Using tblite and GFN1-xTB, we obtained the mean nearest-neighbour distance, density and minimum direct gap of 12 crystals of three elements, listed in the table that follows. The mean atomic mass is not produced by the calculations but is fixed by the formula.

```
crystal  structure  mean nearest-neighbour distance (Å)  density (g/cm³)  minimum direct gap (eV)  mean atomic mass (u)
Si2CN4        Aea2                                 1.51            2.058                     4.05                    18
Ag2HgI4      P-42m                                 2.83            5.702                     3.24                   132
B2AsP          R3m                                 2.00            4.232                     2.87                    32
B4AsN3        Pmm2                                 1.64            4.354                     2.41                    20
Si4SnC5        I-4                                 1.93            4.172                     2.38                    29
WSeS            Pm                                 2.45            9.138                     1.61                    98
W3MoSe8       Pmm2                                 2.53            9.296                     1.41                   107
WMoSe4       P-3m1                                 2.55            8.531                     1.23                    99
B4SbP3        Amm2                                 2.00            4.086                     1.16                    32
B4SbN3       P-43m                                 1.75            4.946                     1.10                    26
TiSi2N4         Cc                                 1.76            3.652                     1.08                    23
WMoS4        P-3m1                                 2.43            6.531                     0.99                    68
```

On the whole, the mean atomic mass rises with the density. One departure concerns B4AsN3 and B4SbP3. With 4.354 g/cm³, B4AsN3 has a higher density than B4SbP3 with 4.086 g/cm³, but its mean atomic mass is lower: 20 u compared with 32 u. B4SbP3 has heavier atoms than B4AsN3, yet it is less dense. The reason is the volume per atom, which is 13.1 Å³ for B4SbP3 and 7.6 Å³ for B4AsN3. WSeS and Ag2HgI4 form a further exception. At 9.138 g/cm³, WSeS has a higher density than Ag2HgI4, which reaches 5.702 g/cm³. Its mean atomic mass, however, is lower than that of Ag2HgI4, with 98 u against 132 u. What makes Ag2HgI4 less dense than WSeS, even with its heavier atoms, is the space each atom takes up: 38.4 Å³, against 17.9 Å³. The mean density is 8.988 g/cm³ among the 3 entries that contain selenium and 4.415 g/cm³ among those that do not. At the top end of the density values sits W3MoSe8 with 9.296 g/cm³. At the bottom end is Si2CN4 with 2.058 g/cm³.